### Calculated values for crystals that contain caesium, Debye temperature, effective electron mass and shear modulus

The following table gives calculated Debye temperature, effective electron mass and shear modulus for 14 crystals that contain caesium. The calculations used PBE and were carried out in CP2K. The mean atomic mass follows from the formula, so it does not depend on the method used.

| crystal | elastic Debye temperature (K) | electron mass (mₑ) | mean atomic mass (u) | shear modulus (GPa) |
|---|---|---|---|---|
| CsKGaAgF6 (F-43m) | 173.7 | 0.466 | 46.4 | 7.86 |
| CsAlSO (Imma) | 321.1 | 0.338 | 52.0 | 27.83 |
| CsAlS2 (Fd-3m) | 234.4 | 0.288 | 56.0 | 14.25 |
| Cs2AgAsCl6 (Fm-3m) | 176.1 | 0.340 | 66.1 | 9.87 |
| Cs2SrPbF6 (Fm-3m) | 227.6 | 0.981 | 67.5 | 18.37 |
| CsNaPb2F6 (R3) | 170.2 | 0.723 | 68.4 | 10.61 |
| CsInPb2F6 (R3) | 148.7 | 0.831 | 77.6 | 9.04 |
| CsPbCl3 (cubic perovskite) | 156.1 | 0.277 | 89.3 | 9.68 |
| CsRbICl (R3m) | 118.0 | 0.389 | 95.2 | 5.49 |
| CsPbICl2 (P4/mmm) | 136.0 | 0.188 | 107.6 | 8.51 |
| CsPbBr3 (cubic perovskite) | 129.7 | 0.215 | 116.0 | 8.29 |
| Cs6I4O (R-3c) | 99.7 | 0.333 | 120.1 | 4.81 |
| CsPbI2Cl (P4/mmm) | 122.5 | 0.181 | 125.9 | 7.81 |
| CsI (CsCl type) | 104.7 | 0.286 | 129.9 | 5.79 |

The highest Debye temperature in the table belongs to CsAlSO, and the lowest Debye temperature belongs to Cs6I4O. The table shows a positive tendency between Debye temperature and shear modulus. A higher Debye temperature mostly comes with a higher shear modulus. When CsKGaAgF6 and CsInPb2F6 are compared, the tendency is reversed: CsKGaAgF6 has the higher Debye temperature, 173.7 K against 148.7 K, yet its shear modulus is lower, 7.86 GPa against 9.04 GPa. Splitting the table by whether the crystals contain iodine gives a mean Debye temperature of 116.2 K for those 5 crystals and 193.1 K for the rest.